I calculated the change in volume per atom, distance to the site's neighbours and maximum gap near the Fermi level of 13 point defects in crystals that contain phosphorus with HSE06, using the unnamed code, and collected the results in the table below.

| crystal | crystal structure | defect | change in volume (%) | mean distance to neighbours (Å) | max. gap near the Fermi level (eV) |
|---|---|---|---|---|---|
| YP5 | P2_1/m | Sr-doped, cell of 36 atoms | 1.5 | 3.12 | 0.44 |
| ZnSnP2 | I-42d | 25% Br | 3.3 | 2.89 | 0.59 |
| Na2Ge3P3 | C2/m | Te-doped, cell of 48 atoms | 1.2 | 2.70 | 1.57 |
| GaP | zinc blende | 3.7% Bi | 1.7 | 2.59 | 2.03 |
| ZnSiP2 | I-42d | 10% Sn | 1.8 | 2.48 | 2.03 |
| Ga3B4P7 | I-4m2 | 12.5% Sn | 5.8 | 2.45 | 0.71 |
| Zn3P2 | P4_2/nmc | Ga-doped, cell of 40 atoms | 0.3 | 2.44 | 0.58 |
| CdSnP2 | I-42d | Ga-doped, cell of 32 atoms | -0.7 | 2.41 | 0.93 |
| BP | zinc blende | In-doped, cell of 54 atoms | 3.7 | 2.30 | 1.65 |
| Al4Ga2As3P3 | P3m1 | Be-doped, cell of 48 atoms | -1.1 | 2.25 | 1.85 |
| Zn2PN3 | Cmc2_1 | 6.25% Hg | 1.5 | 2.23 | 3.69 |
| CuPN2 | I-42d | F-doped, cell of 32 atoms | 3.3 | 1.91 | 2.81 |
| KPH2O4 | Fdd2 | As-doped, cell of 32 atoms | 2.0 | 1.69 | 6.70 |

The maximum gap near the Fermi level and the distance to the site's neighbours tend to run against each other: where the maximum gap near the Fermi level is larger, the distance to the site's neighbours is mostly smaller. Against this tendency, the distance to the site's neighbours of Te-doped Na2Ge3P3 (2.70 Å) is larger than that of Ga-doped Zn3P2 (2.44 Å), although Te-doped Na2Ge3P3 has a larger maximum gap near the Fermi level (1.57 eV against 0.58 eV).